# How crystals that contain zinc compare in elastic constant C12 and longitudinal speed of sound

Here are 11 crystals that contain zinc, each with its elastic constant C12 and longitudinal speed of sound. The numbers come from calculations with PBE, run in the unnamed code.

| crystal | structure | C12 (GPa) | longitudinal speed of sound (km/s) |
|---|---|---|---|
| MgZn2Cd2S5 | R3m | 44.8 | 4.742 |
| Zn3TeS2 | I-4m2 | 25.5 | 4.537 |
| ZrZnF6 | Fm-3m | 37.5 | 5.953 |
| ZnCdGeSnO6 | R3 | 114.8 | 4.783 |
| ZnCdGe2O6 | R3 | 119.6 | 4.988 |
| MgZn2O3 | P3m1 | 94.5 | 6.285 |
| ZnCdTe2 | R3m | 26.1 | 3.325 |
| ZnCd5SeS5 | P3m1 | 42.5 | 4.049 |
| ZnCd3Se4 | P-43m | 40.4 | 3.644 |
| Zn2NiO3 | P-3m1 | 134.9 | 6.214 |
| LaZn | CsCl type | 36.2 | 3.545 |

In most cases, the crystals with the higher elastic constant C12 also show the higher longitudinal speed of sound. Compare MgZn2Cd2S5 with ZrZnF6. The elastic constant C12 is 44.8 GPa for MgZn2Cd2S5 and 37.5 GPa for ZrZnF6. The longitudinal speed of sound is 4.742 km/s for MgZn2Cd2S5 and 5.953 km/s for ZrZnF6. So MgZn2Cd2S5 has the higher elastic constant C12 but the lower longitudinal speed of sound.

ZnCdGe2O6 and MgZn2O3 also go against the trend. ZnCdGe2O6 has the higher elastic constant C12, at 119.6 GPa against 94.5 GPa. Yet its longitudinal speed of sound of 4.988 km/s is lower than the 6.285 km/s of MgZn2O3. At the top of the longitudinal speed of sound scale sits MgZn2O3, with 6.285 km/s. At the bottom sits ZnCdTe2, with 3.325 km/s. On average, the longitudinal speed of sound is 5.568 km/s for the 4 crystals that contain oxygen. For the rest, it is 4.256 km/s.